## Films that contain carbon and their calculated surface energy, ionisation energy and minimum direct gap

We consider 7 films that contain carbon. Their surface energy, ionisation energy and minimum direct gap were calculated at the HSE06 level with VASP 6.6.1 and are listed in the table.

| crystal | crystal structure | film | surface energy (J/m²) | ionisation energy (eV) | minimum direct gap (eV) |
|---|---|---|---|---|---|
| Mg2C(111) | antifluorite | 18.8 Å | 0.96 | 3.27 | 1.516 |
| CdCN2(11-20) | R-3m | 15.9 Å | 0.45 | 5.55 | 3.373 |
| MgCN2(11-20) | P6_3/mmc | 8.1 Å | 0.74 | 5.94 | 4.348 |
| SrB2C2(101) | I4/mcm | 8.9 Å | 1.26 | 3.96 | 1.092 |
| HC2N3(110) | Cmc2_1 | 7.7 Å | 0.39 | 7.45 | 4.822 |
| Sc2SeC(11-20) | R3m | 5.6 Å | 0.79 | 4.10 | 1.610 |
| Hf2CN4(11-20) | P-3m1 | 8.8 Å | 1.43 | 5.60 | 3.104 |

In general, the minimum direct gap is larger where the ionisation energy is higher, with some exceptions. SrB2C2(101) runs against this trend. Its ionisation energy is higher than that of Mg2C(111) (3.96 eV against 3.27 eV), yet its minimum direct gap is smaller (1.092 eV against 1.516 eV). The highest ionisation energy in the table belongs to HC2N3(110) (7.45 eV), and the lowest to Mg2C(111) (3.27 eV).